I ran PBEsol calculations in GPAW 26.7.0 for 9 point defects in crystals that contain hafnium and collected their maximum gap near the Fermi level and distance to the site's neighbours in the table below.

```
crystal,crystal structure,defect,max. gap near the Fermi level (eV),mean distance to neighbours (Å)
HfS2,–,"Br-doped, sheet, cell of 36 atoms",1.11,2.804
HfSn2SeS5,–,"6.67% P, sheet",0.56,2.558
HfSe2,–,"4.17% P, sheet",0.29,2.510
HfSiC2,R3m,"In-doped, cell of 28 atoms",1.29,2.287
ZrHfO4,P2_1/m,12.5% F,3.54,2.223
HfSeS,–,"25% I, sheet",0.49,2.959
HfSiO4,F-43m,"Al-doped, cell of 24 atoms",4.79,1.753
ZrHfS4,P2_1/m,"Sb-doped, cell of 24 atoms",0.65,2.669
HfTiO4,I-4m2,"Pd-doped, cell of 30 atoms",1.38,2.015
```

The maximum gap near the Fermi level ranges from 0.29 eV for HfSe2 with 4.17% P to 4.79 eV for Al-doped HfSiO4. Sorting the table by maximum gap near the Fermi level puts most crystals in roughly the reverse order by distance to the site's neighbours, so a larger maximum gap near the Fermi level usually means a smaller distance to the site's neighbours. I find that Br-doped HfS2 and HfSe2 with 4.17% P break the tendency. Br-doped HfS2 has the larger maximum gap near the Fermi level (1.11 eV to 0.29 eV), while its distance to the site's neighbours, 2.804 Å, is larger than that of HfSe2 with 4.17% P, 2.510 Å. Mean maximum gap near the Fermi level: 3.24 eV for the 3 crystals that contain oxygen, 0.73 eV for the others.